For 9 crystals of space group P2_1/c I calculated the band gaps with LDA, using CP2K 2026.2. The results are in the table. All structures had been relaxed with r2SCAN+D3(BJ) first, and the calculations here were done on those. The mean atomic mass did not need a calculation and simply followed from the chemical formula.

```
crystal  band gap (eV)  mean atomic mass (u)
MgH6C2           3.587                     6
CaH6C2           3.002                     8
H8C9S            2.628                     8
HC2              2.351                     8
CuH6C2           0.000                    10
H8SeC9           2.472                    11
CdH6C2           3.703                    16
SiBr4            3.806                    70
SnBr4            2.309                    88
```

Of all the crystals in the table, SiBr4 came out with the largest band gap, 3.806 eV, while CuH6C2 came out with the smallest band gap, 0.000 eV. The mean atomic mass did not follow the band gap in any clear way here. A close pair in band gap was HC2 and SnBr4, at 2.351 eV and 2.309 eV. Their mean atomic mass was not close at all: 8 u and 88 u. LDA usually gives band gaps below those found in measurements.